# Computed values of density of states near the Fermi level and substitution energy for point defects in crystals that contain nitrogen

Listed here are the density of states near the Fermi level and substitution energy of 10 point defects in crystals that contain nitrogen, each value calculated with PBEsol in CP2K 2026.2.

```
crystal	crystal structure	defect	DOS within 0.4 eV of the Fermi level (states/eV per atom)	substitution energy (eV)
HfTiN2	P4/mmm	Se-doped, cell of 32 atoms	0.377	4.27
Ti2CN	P4/mmm	Se-doped, cell of 32 atoms	0.345	3.05
Zr2InN	P6_3/mmc	Ge-doped, cell of 32 atoms	0.392	-0.19
Zr4C3N	R-3m	B-doped, cell of 32 atoms	0.179	0.99
ZrTiTe2N	–	Hf-doped, sheet, cell of 35 atoms	0.440	0.10
TiW2CN2	P-6m2	Mo-doped, cell of 24 atoms	0.245	0.07
HfTi3CN3	R3m	Mo-doped, +4.5% biaxial strain in the (0001) plane, cell of 32 atoms	0.351	2.70
Ba3LiN	P6_3/mmc	Al-doped, cell of 30 atoms	0.734	0.07
HfMoN2	P-6m2	W-doped, cell of 36 atoms	0.497	2.49
In2AsN	R3m	O-doped, −2% biaxial strain in the (0001) plane, cell of 28 atoms	0.252	-2.15
```

The substitution energy and the density of states near the Fermi level do not appear to be related in any clear way here. In this table the highest density of states near the Fermi level belongs to Al-doped Ba3LiN, with 0.734 states/eV per atom, and the lowest density of states near the Fermi level to B-doped Zr4C3N, with 0.179 states/eV per atom. Averaged over the 4 crystals that contain carbon, the density of states near the Fermi level is 0.280 states/eV per atom. For the rest it is 0.449 states/eV per atom.

I consider only neutral defects, with energies given for atoms exchanged with the pure elements.